So far, 12 crystals that contain potassium have been calculated with HSE06@PBE in GPAW 26.7.0, and their band gaps are listed in the table. The crystal structures used here had been relaxed beforehand with PBE. Only the mean atomic mass does not come from the calculations, since it follows directly from the formula.

```
crystal	structure	mean atomic mass (u)	band gap (eV)
KZr2BiO6	C2/m	53	4.088
K2PtH6	Fm-3m	31	4.990
KNaPt4Se3S3	Cm	98	1.736
K5LiS6	Amm2	33	2.415
KTl2MoF6	Fm-3m	66	1.929
KAs4BrO6	P6/mmm	43	3.966
CsK5S6	Amm2	43	2.551
K2MgPbO4	F-43m	47	2.730
CsK3Ag2Bi2	Pm	110	1.128
K2CO3	P6_3/mmc	23	5.083
K2PbAs2	Ibam	87	0.998
KTaO3	cubic perovskite	54	3.858
```

Ranked by band gap, K2CO3 stands at the top with 5.083 eV and K2PbAs2 at the bottom with 0.998 eV. Looking across the table, band gap tends to fall as mean atomic mass rises, although the trend is not strict. For KZr2BiO6 and K5LiS6, things go the other way: KZr2BiO6 leads in mean atomic mass with 53 u against 33 u, but its band gap is larger, at 4.088 eV compared with 2.415 eV. Another exception concerns KTaO3 and CsK5S6. With 54 u against 43 u, KTaO3 has the higher mean atomic mass of the two, but its band gap (3.858 eV) is larger than that of CsK5S6 (2.551 eV). For the rest of the table the mean band gap is 2.250 eV, whereas the 5 crystals that contain oxygen average 3.945 eV.